For 10 crystals that contain indium, the mean nearest-neighbour distance and maximum zone-centre phonon frequency without LO shift were calculated with PBEsol, using the unnamed plane-wave code. The results are collected in the following table.

```
crystal      structure  mean nearest-neighbour distance (Å)  max. phonon at Γ, no LO shift (cm⁻¹)
AlIn3       Cu3Au type                                 3.22                                145.12
In2S3             C2/m                                 2.48                                347.14
InSe            I4/mcm                                 2.81                                229.29
InS             I4/mcm                                 2.69                                332.12
AlGaIn2Se6       P-6m2                                 2.57                                351.97
InAg4Sn2Sb      I4/mmm                                 2.82                                149.43
InAu4            P-6m2                                 2.87                                155.55
InGe             I-4m2                                 2.82                                152.99
InSnBi            I4mm                                 3.28                                 99.70
YIn3O6              R3                                 2.14                                583.70
```

The maximum zone-centre phonon frequency without LO shift ranged from 99.70 cm⁻¹ for InSnBi to 583.70 cm⁻¹ for YIn3O6. The maximum zone-centre phonon frequency without LO shift and the mean nearest-neighbour distance largely ran against each other: a higher maximum zone-centre phonon frequency without LO shift usually came with a smaller mean nearest-neighbour distance. An exception was found in InAu4 and InAg4Sn2Sb. Although the maximum zone-centre phonon frequency without LO shift was higher for InAu4 (155.55 cm⁻¹) than for InAg4Sn2Sb (149.43 cm⁻¹), the mean nearest-neighbour distance of InAu4 was larger: 2.87 Å against 2.82 Å.